The effective electron mass, effective hole mass and density of crystals that contain sulfur

For this report, the effective electron mass, effective hole mass and density of 16 crystals that contain sulfur were calculated with PBEsol using VASP, and the results are collected in the following table.

| crystal | electron mass (mₑ) | hole mass (mₑ) | density (g/cm³) |
|---|---|---|---|
| Zn2CdHgSe2S2 (Pm) | 0.057 | 0.1 | 5.838 |
| ZnHgSnSe3S (P1) | 0.106 | 0.2 | 5.951 |
| NaAlHg2S4 (I-42m) | 0.147 | 0.6 | 5.029 |
| Mg3Zn3TeSe3S2 (Pm) | 0.155 | 0.4 | 4.024 |
| Mg2CdHgSeS3 (Amm2) | 0.155 | 0.4 | 4.527 |
| AlAgTeS (I2_12_12_1) | 0.170 | 0.5 | 4.909 |
| Mg7CdTe2Se2S4 (Pm) | 0.214 | 0.5 | 3.278 |
| GeSnSe3S (P1) | 0.218 | 0.4 | 4.570 |
| AlGa3Cd2S8 (C2) | 0.222 | 0.5 | 3.849 |
| Zn2Be2Te2SeS (P3m1) | 0.255 | 0.3 | 4.947 |
| Mg4TeS3 (Pm-3m) | 0.293 | 0.4 | 3.386 |
| MnZnCdS3 (Imm2) | 0.329 | 0.3 | 4.217 |
| Na6AsPSe4S4 (P1) | 0.492 | 0.8 | 3.163 |
| CaAl2S4 (spinel) | 0.514 | 1.8 | 2.548 |
| SiS2 (C222_1) | 0.858 | 1.9 | 2.176 |
| K2LiVS4 (Fddd) | 1.577 | 1.9 | 2.200 |

In most cases, the crystals with a larger effective electron mass are the ones whose density is lower, so the two properties tend to change in opposite directions. Not all crystals fit this pattern, as the case of Zn2Be2Te2SeS and Mg3Zn3TeSe3S2 shows: the effective electron mass of Zn2Be2Te2SeS is larger (0.255 mₑ against 0.155 mₑ), while its density is higher (4.947 g/cm³ against 4.024 g/cm³). Likewise, when MnZnCdS3 is compared with Mg7CdTe2Se2S4, the effective electron mass is larger for MnZnCdS3 (0.329 mₑ rather than 0.214 mₑ), and yet its density is higher (4.217 g/cm³ rather than 3.278 g/cm³). The density ranges from 2.176 g/cm³ for SiS2, which has the lowest density, up to 5.951 g/cm³ for ZnHgSnSe3S, which has the highest density. The mean density of the other crystals is 3.606 g/cm³, while the 4 that contain mercury reach a mean of 5.336 g/cm³.